Calculated maximum shift of a host atom, outward shift of the neighbours and density of states near the Fermi level for point defects in crystals that contain magnesium

I ran 18 point defects in crystals that contain magnesium through the unnamed plane-wave code at the r2SCAN level. The table gives their maximum shift of a host atom, outward shift of the neighbours and density of states near the Fermi level.

```
crystal      crystal structure                                                              defect  max. shift of a host atom (Å)  mean outward shift of neighbours (Å)  DOS within 0.4 eV of the Fermi level (states/eV per atom)
MgZn2As2P4               P-42m                                        Zn vacancy, cell of 35 atoms                          1.669                                  0.40                                                       0.39
MgAl2Cu                   Cmcm                                 Mg-on-Cu antisite, cell of 32 atoms                          0.203                                  0.15                                                       0.25
Mg2ZnAg                Heusler                                 Mg-on-Zn antisite, cell of 32 atoms                          0.093                                  0.09                                                       0.25
CaMgHf2P4               P4/mmm                                 Mg-on-Hf antisite, cell of 64 atoms                          0.127                                  0.08                                                       0.25
MgHf3N4                  Pm-3m                 N vacancy (next to 4 Hf and 2 Mg), cell of 31 atoms                          0.091                                  0.06                                                       0.18
Mg6CuSb                   Amm2                                        Cu vacancy, cell of 31 atoms                          0.124                                  0.01                                                       0.33
Mg2BiO4                 spinel                                 Bi-on-Mg antisite, cell of 28 atoms                          0.103                                 -0.01                                                       0.20
La2MgZn3Al4              P-4m2                                 Mg-on-La antisite, cell of 30 atoms                          0.067                                 -0.01                                                       0.33
Mg2Ga3Ru                  R-3m                                        Mg vacancy, cell of 23 atoms                          0.118                                 -0.02                                                       0.39
YMg                      P-6m2                   Mg-on-Y antisite (next to 12 Y), cell of 24 atoms                          0.079                                 -0.03                                                       1.04
LiMg14Sn                  Amm2                          Mg vacancy (site 6 of 7), cell of 31 atoms                          0.085                                 -0.04                                                       0.36
Li2Mg                     Cmcm                                        Mg vacancy, cell of 35 atoms                          0.313                                 -0.04                                                       0.45
Mg3HfNi8                   R3m  Ni-on-Mg antisite (next to 3 Hf, 1 Mg and 12 Ni), cell of 36 atoms                          0.181                                 -0.04                                                       0.91
LaMgGa                   P-62m                                 Mg-on-La antisite, cell of 27 atoms                          0.104                                 -0.04                                                       0.41
MgNbPt2                 P4/mmm                                        Nb vacancy, cell of 31 atoms                          0.056                                 -0.04                                                       0.46
Mg6GaSb                   Pmm2                                        Sb vacancy, cell of 31 atoms                          0.193                                 -0.06                                                       0.40
MgSc                 CsCl type                                        Mg vacancy, cell of 31 atoms                          0.087                                 -0.09                                                       1.08
Mg4P2Se                 P4/mmm                                  P-on-Se antisite, cell of 28 atoms                          0.114                                 -0.10                                                       0.43
```

The Mg vacancy in MgSc has the highest density of states near the Fermi level, at 1.08 states/eV per atom. The N vacancy in MgHf3N4 has the lowest, at 0.18 states/eV per atom. Density of states near the Fermi level and outward shift of the neighbours tend to go opposite ways. Where the density of states near the Fermi level is higher, the outward shift of the neighbours is usually smaller.

Compare the Zn vacancy in MgZn2As2P4 with the Bi-on-Mg antisite in Mg2BiO4. The Zn vacancy in MgZn2As2P4 has a higher density of states near the Fermi level (0.39 states/eV per atom against 0.20 states/eV per atom). Its outward shift of the neighbours, though, is larger: 0.40 Å against -0.01 Å. The Mg-on-Y antisite in YMg does not follow the tendency either, compared with the Sb vacancy in Mg6GaSb. Its density of states near the Fermi level is higher, at 1.04 states/eV per atom against 0.40 states/eV per atom. Its outward shift of the neighbours is larger, though, at -0.03 Å against -0.06 Å.